For each of 9 indium-doped crystals, the table gives the substitution energy and distance to the site's neighbours as calculated with PET-OMat-S in UPET.

```json
[
  {"crystal": "MgSnSb2", "crystal structure": "R3m", "defect": "In-doped, cell of 28 atoms", "substitution energy (eV)": 0.0, "mean distance to neighbours (Å)": 2.9242},
  {"crystal": "CaZn2Sb2", "crystal structure": "P-3m1", "defect": "In-doped, cell of 30 atoms", "substitution energy (eV)": 0.5, "mean distance to neighbours (Å)": 2.8777},
  {"crystal": "CuAgHgSiSe4", "crystal structure": "I-4", "defect": "In-doped, cell of 32 atoms", "substitution energy (eV)": -0.3, "mean distance to neighbours (Å)": 2.7755},
  {"crystal": "SrZn2P2", "crystal structure": "P-3m1", "defect": "In-doped, cell of 30 atoms", "substitution energy (eV)": 1.0, "mean distance to neighbours (Å)": 2.5877},
  {"crystal": "ZnS", "crystal structure": "P6_3mc", "defect": "In-doped, cell of 32 atoms", "substitution energy (eV)": 1.3, "mean distance to neighbours (Å)": 2.5003},
  {"crystal": "BaBBiS4", "crystal structure": "P-1", "defect": "In-doped, cell of 42 atoms", "substitution energy (eV)": 1.0, "mean distance to neighbours (Å)": 2.4678},
  {"crystal": "MgGePb2N4", "crystal structure": "I-4", "defect": "In-doped, cell of 32 atoms", "substitution energy (eV)": 0.8, "mean distance to neighbours (Å)": 2.1821},
  {"crystal": "GeSn3O8", "crystal structure": "P2", "defect": "In-doped, cell of 24 atoms", "substitution energy (eV)": 2.0, "mean distance to neighbours (Å)": 2.1530},
  {"crystal": "Cu2GeO4", "crystal structure": "I4_1/amd", "defect": "In-doped, cell of 28 atoms", "substitution energy (eV)": 1.2, "mean distance to neighbours (Å)": 2.0841}
]
```

Crystals with a higher substitution energy tend to have a smaller distance to the site's neighbours. A deviation: In-doped ZnS has substitution energy 1.3 eV and distance to the site's neighbours 2.5003 Å, while In-doped MgGePb2N4 has substitution energy 0.8 eV and distance to the site's neighbours 2.1821 Å. Although the substitution energy of In-doped ZnS is higher, its distance to the site's neighbours is larger. For the 3 members that contain germanium, the mean distance to the site's neighbours is 2.1397 Å. For all other members it is 2.6889 Å. All defects are taken as neutral, and their energies are for atoms exchanged with the pure elements.